# Maximum shift of a host atom, defect formation energy and outward shift of the neighbours of point defects in crystals that contain sulfur

Using the unnamed code at the PBE+D3(BJ) level, we calculated the maximum shift of a host atom, defect formation energy and outward shift of the neighbours of 12 point defects in crystals that contain sulfur. The values are listed below.

\begin{tabular}{lrrrrr}
\hline
crystal & crystal structure & defect & max. shift of a host atom (Å) & defect formation energy (eV) & mean outward shift of neighbours (Å) \\
\hline
In8Se5S3 & Pm & S-on-Se antisite (site 1 of 5), cell of 32 atoms & 0.04 & -0.24 & -0.03 \\
Pt2TeSe2S & P3m1 & S-on-Se antisite (site 2 of 2), cell of 24 atoms & 0.07 & -0.07 & -0.04 \\
VW3S8 & Pmm2 & V-on-W antisite (site 2 of 3), cell of 24 atoms & 0.05 & 0.00 & -0.05 \\
TaMoSeS3 & P3m1 & Mo-on-Ta antisite, cell of 24 atoms & 0.03 & 0.50 & -0.03 \\
WMo3Se3S5 & Cm & Se-on-S antisite (site 4 of 5), cell of 24 atoms & 0.03 & 0.57 & 0.03 \\
Al4Se3S & P3m1 & Al vacancy (site 2 of 4), cell of 31 atoms & 1.25 & 2.49 & -0.66 \\
TiPt3Se7S & Pm & Pt vacancy (next to 2 S and 4 Se), cell of 23 atoms & 0.54 & 3.02 & -0.06 \\
ReMo3S8 & Pmm2 & S vacancy (site 1 of 4), cell of 23 atoms & 0.04 & 3.23 & -0.02 \\
Nb3SnS8 & Imm2 & Nb vacancy (site 2 of 2), cell of 23 atoms & 1.21 & 3.45 & -0.17 \\
GaS & P6\_3/mmc & Ga-on-S antisite, cell of 32 atoms & 0.10 & 5.09 & 0.04 \\
Mo4SeS7 & P3m1 & Mo vacancy (site 3 of 4), cell of 47 atoms & 0.11 & 5.77 & -0.07 \\
TaMoS4 & P-6m2 & Mo vacancy, cell of 23 atoms & 0.06 & 6.85 & 0.04 \\
\hline
\end{tabular}

There is a general tendency for the outward shift of the neighbours to fall as the maximum shift of a host atom rises: a larger maximum shift of a host atom mostly goes with a smaller outward shift of the neighbours. The Ga-on-S antisite in GaS and the S-on-Se antisite in In8Se5S3 go against this tendency. The maximum shift of a host atom is larger for the Ga-on-S antisite in GaS (0.10 Å) than for the S-on-Se antisite in In8Se5S3 (0.04 Å), whereas the outward shift of the neighbours of the Ga-on-S antisite in GaS, 0.04 Å, is larger than that of the S-on-Se antisite in In8Se5S3, −0.03 Å. A further exception is the Mo vacancy in TaMoS4 compared with the Mo-on-Ta antisite in TaMoSeS3: the Mo vacancy in TaMoS4 has the larger maximum shift of a host atom (0.06 Å against 0.03 Å), yet its outward shift of the neighbours is larger (0.04 Å against −0.03 Å). The defect energies are for neutral defects, with atoms exchanged with the pure elements.